## Crystals that contain scandium: mean nearest-neighbour distance and band gap

Here we look at 9 crystals that contain scandium. Their mean nearest-neighbour distance and band gap were calculated in CP2K with PBE, and the table below shows the results.

| crystal | structure | mean nearest-neighbour distance (Å) | band gap (eV) |
|---|---|---|---|
| ScZrN2 | P4/mmm | 2.277 | 0.000 |
| ScIrSi3 | I4mm | 2.453 | 0.000 |
| ScInGeTe4 | Cmme | 2.962 | 0.000 |
| Sc3SnB | Pm-3m | 2.522 | 0.000 |
| Sc3InN4 | P4/mmm | 2.243 | 0.352 |
| ScGaN2 | I4_1/amd | 2.091 | 1.590 |
| ScAl2BiO6 | I-42m | 1.987 | 2.393 |
| ScClO | P4/nmm | 2.362 | 3.971 |
| Sc2O3 | C2/m | 2.015 | 4.103 |

On the whole, the band gap falls as the mean nearest-neighbour distance rises: where the mean nearest-neighbour distance is larger, the band gap is usually smaller. Not every pair follows the trend. Compare ScClO and Sc3InN4: the mean nearest-neighbour distance is 2.362 Å for ScClO and 2.243 Å for Sc3InN4, while the band gap is 3.971 eV and 0.352 eV, so here the band gap is larger for the crystal whose mean nearest-neighbour distance is larger. ScAl2BiO6 and Sc2O3 have nearly equal mean nearest-neighbour distances, 1.987 Å and 2.015 Å, yet quite different band gaps, 2.393 eV and 4.103 eV. Grouping the crystals gives the following means for the band gap: 3.489 eV for the 3 that contain oxygen, and 0.324 eV for the remainder.